For 11 crystals of space group C2/m that contain oxygen, the following table gives the effective electron mass and band gap as calculated with PBE in SIESTA 5.4.2. Before these calculations, the crystal structures are relaxed with PBEsol.

| crystal | electron mass (mₑ) | band gap (eV) |
|---|---|---|
| NbAlO4 | 1.28 | 3.50 |
| Si3GeO8 | 0.48 | 3.74 |
| MgSiO3 | 0.43 | 4.54 |
| ScTaO4 | 0.94 | 3.54 |
| Sr2ZrHfO6 | 0.61 | 3.79 |
| Si3SnO8 | 0.38 | 3.21 |
| LaTaSn2O6 | 0.41 | 1.51 |
| ScGaO3 | 0.45 | 3.50 |
| Mg4ZnO5 | 0.32 | 3.57 |
| HfSi3O8 | 0.86 | 3.40 |
| Mg6ZnO7 | 0.33 | 3.79 |

The band gap is largest for MgSiO3, at 4.54 eV, and smallest for LaTaSn2O6, at 1.51 eV. In this table, the band gap does not follow the effective electron mass in any clear way. The mean band gap is 3.97 eV among the 3 crystals that contain magnesium and 3.27 eV among the others.